This table reports the minimum direct gap, effective electron mass and effective hole mass of 9 crystals that contain titanium, calculated with SCAN using VASP. For every crystal, the structure entering these calculations had first been relaxed with PBEsol. No calculation is involved in the mean atomic mass, which follows from the composition given by the formula. Calculations of this kind do not show whether all of these crystals can be made, and some of them exist only on paper.

```
crystal             minimum direct gap (eV)  electron mass (mₑ)  hole mass (mₑ)  mean atomic mass (u)
TiSn2Pb3O9 (Pm)                        2.58                 0.5            0.84                  70.1
TiSnPb2O6 (P4mm)                       2.45                 0.8            0.68                  67.7
HfTiSnPbO6 (F-43m)                     2.45                 0.3            0.43                  64.8
Ba2TiPbO6 (P4/mmm)                     1.43                 0.3            1.26                  62.6
KTiBiO4 (P4/nmm)                       2.81                 0.9            0.95                  51.4
NaTiSnBiO6 (R3)                        2.80                 0.7            1.54                  49.5
ZrTiO4 (P2_1/m)                        3.82                 1.3            2.06                  33.8
Mg2TiGeO6 (R3)                         3.76                 1.5            1.57                  26.5
TiSi4C5 (P3m1)                         1.78                 1.0            0.71                  22.0
```

Across the table, the effective hole mass ranges from 0.43 mₑ for HfTiSnPbO6 to 2.06 mₑ for ZrTiO4. In most cases, a larger minimum direct gap goes together with a larger effective hole mass.

An exception is TiSnPb2O6: its minimum direct gap (2.45 eV) is larger than that of Ba2TiPbO6 (1.43 eV), yet its effective hole mass, 0.68 mₑ, is smaller than that of Ba2TiPbO6 (1.26 mₑ). Splitting the table into the 4 crystals that contain lead and the rest gives mean values of effective hole mass of 0.80 mₑ and 1.37 mₑ, respectively.